The table lists bulk modulus and density for 12 crystals of three elements, calculated with PET-MAD-S 1.6 in UPET 0.3.1.

```
crystal                    bulk modulus (GPa)  density (g/cm³)
AlCuTe2 (R-3m)                          62.52              6.3
TiVGe2 (R-3m)                          109.44              6.3
Si5Ge2C3 (I-4m2)                       143.17              3.9
TiTa5C6 (C2/m)                         253.38             13.0
CsHgF3 (cubic perovskite)               57.71              6.7
Hf4BC3 (Pm-3m)                         198.95             12.3
InAlN2 (R-3m)                          224.88              6.8
RuMoGe (P-6m2)                         199.89             10.2
Ba4ClF7 (Pm)                            33.95              4.8
Zn2SeS (P3m1)                           67.47              4.7
Rb4PCl (P-6m2)                          13.43              3.1
CsRbF2 (P4/mmm)                         26.19              4.3
```

Density and bulk modulus tend to rise together: where density is higher, bulk modulus is mostly higher. Compare CsHgF3 and Si5Ge2C3: density 6.7 g/cm³ against 3.9 g/cm³, bulk modulus 57.71 GPa against 143.17 GPa. Here the higher density comes with a bulk modulus that is lower. Likewise, Hf4BC3 has a higher density than InAlN2 (12.3 g/cm³ against 6.8 g/cm³) and still a lower bulk modulus (198.95 GPa against 224.88 GPa).